Computed densities of states near the Fermi level for a set of crystals that contain tellurium

For 12 crystals that contain tellurium, we report the densities of states near the Fermi level as obtained from calculations with LDA, run in GPAW. The geometries come from an earlier relaxation with PBE+D3(BJ) and were kept as they were for the present calculations. The mean atomic mass in the table is not a result of the calculations but follows directly from the chemical formula.

| crystal | DOS within 0.2 eV of the Fermi level (states/eV per atom) | mean atomic mass (u) |
|---|---|---|
| GaSbTe2Se (R3m) | 0.196 | 105.1 |
| TiSnTeSe3 (P3m1) | 0.200 | 88.5 |
| ZnSnTe2 (P-6m2) | 0.228 | 109.8 |
| HfTeSe (P3m1) | 0.234 | 128.4 |
| ZrHf2Te3Se3 (Cm) | 0.235 | 118.7 |
| HfPtTe2Se2 (Pm) | 0.259 | 131.1 |
| ReMoTe4 (Cm) | 0.443 | 132.1 |
| NbSnTe2Se2 (P2/m) | 0.443 | 104.1 |
| HfTaTe2Se2 (Pm) | 0.461 | 128.8 |
| GaCuTeS (Pm) | 0.481 | 73.2 |
| ZrVTe2Se2 (Pm) | 0.612 | 92.6 |
| Ir2TeSe3 (P3m1) | 0.727 | 124.8 |

Among the crystals listed, the highest density of states near the Fermi level belongs to Ir2TeSe3 (0.727 states/eV per atom) and the lowest density of states near the Fermi level to GaSbTe2Se (0.196 states/eV per atom). The densities of states near the Fermi level do not follow the mean atomic masses in any clear way across this set. With mean atomic masses of 105.1 u and 104.1 u, GaSbTe2Se and NbSnTe2Se2 are almost alike in this respect, yet their densities of states near the Fermi level differ clearly, at 0.196 states/eV per atom and 0.443 states/eV per atom.